Below are 10 crystals of space group P2/m that contain molybdenum. The columns give their lattice parameter c and Fermi velocity. These values come from PBEsol calculations in the unnamed plane-wave code.

```json
[
  {"crystal": "MgNbMo2", "c (Å)": 5.431, "mean Fermi velocity (×10⁵ m/s)": 4.0},
  {"crystal": "TaNbMo2", "c (Å)": 5.304, "mean Fermi velocity (×10⁵ m/s)": 6.2},
  {"crystal": "WMo3", "c (Å)": 5.203, "mean Fermi velocity (×10⁵ m/s)": 7.3},
  {"crystal": "ErNbMo2", "c (Å)": 5.638, "mean Fermi velocity (×10⁵ m/s)": 2.2},
  {"crystal": "ScNbMo2", "c (Å)": 5.463, "mean Fermi velocity (×10⁵ m/s)": 4.0},
  {"crystal": "HfNbMo2", "c (Å)": 5.381, "mean Fermi velocity (×10⁵ m/s)": 4.4},
  {"crystal": "TaW2Mo", "c (Å)": 5.249, "mean Fermi velocity (×10⁵ m/s)": 7.8},
  {"crystal": "ScVMo2", "c (Å)": 5.345, "mean Fermi velocity (×10⁵ m/s)": 3.8},
  {"crystal": "TaWMo2", "c (Å)": 5.258, "mean Fermi velocity (×10⁵ m/s)": 7.6},
  {"crystal": "LaVMo2", "c (Å)": 6.736, "mean Fermi velocity (×10⁵ m/s)": 3.2}
]
```

TaW2Mo has the highest Fermi velocity in the table, at 7.8 ×10⁵ m/s. ErNbMo2 has the lowest, at 2.2 ×10⁵ m/s. Crystals with a larger lattice parameter c mostly have a lower Fermi velocity. This is a tendency, not a strict rule. MgNbMo2 and ScVMo2 go against this tendency. MgNbMo2 has the larger lattice parameter c, 5.431 Å against 5.345 Å. Yet its Fermi velocity is higher, 4.0 ×10⁵ m/s against 3.8 ×10⁵ m/s.